**Results for films that contain silicon: ionisation energy and electron affinity**

For 8 films that contain silicon, the ionisation energy and electron affinity were calculated in VASP with PBEsol, and the table collects the results. Structural relaxation had been done separately, with PBE.

```json
[
  {"crystal": "SnSiO4(110)", "crystal structure": "I4_1/amd", "film": "9.3 Å", "ionisation energy (eV)": 7.909, "electron affinity (eV)": 6.217},
  {"crystal": "SiC(10-10)", "crystal structure": "NiAs type", "film": "5.0 Å", "ionisation energy (eV)": 5.857, "electron affinity (eV)": 5.832},
  {"crystal": "ZnSiAsP(11-20)", "crystal structure": "R3m", "film": "5.8 Å", "ionisation energy (eV)": 5.015, "electron affinity (eV)": 4.940},
  {"crystal": "Si3C(11-20)", "crystal structure": "P3m1", "film": "3.4 Å", "ionisation energy (eV)": 4.631, "electron affinity (eV)": 4.490},
  {"crystal": "SnGeSiC(11-20)", "crystal structure": "P3m1", "film": "7.5 Å", "ionisation energy (eV)": 4.589, "electron affinity (eV)": 4.454},
  {"crystal": "CaAl2SiPb(11-20)", "crystal structure": "P3m1", "film": "8.7 Å", "ionisation energy (eV)": 3.733, "electron affinity (eV)": 3.543},
  {"crystal": "SiGe2Sn(110)", "crystal structure": "I-42d", "film": "6.3 Å, H-capped", "ionisation energy (eV)": 4.694, "electron affinity (eV)": 3.524},
  {"crystal": "SiGe5(11-20)", "crystal structure": "P3m1", "film": "8.1 Å, H-capped", "ionisation energy (eV)": 4.488, "electron affinity (eV)": 3.508}
]
```

SnSiO4(110) had the largest electron affinity, 6.217 eV, and SiGe5(11-20) the smallest, 3.508 eV. On the whole, the electron affinity rose with the ionisation energy, though not in every case. SiGe2Sn(110) and SnGeSiC(11-20) went against this. SiGe2Sn(110) had the higher ionisation energy, 4.694 eV against 4.589 eV, but its electron affinity, 3.524 eV, was smaller than the 4.454 eV of SnGeSiC(11-20). Averaged over the 3 crystals that contain germanium, the electron affinity was 3.829 eV, compared with 5.004 eV for the others.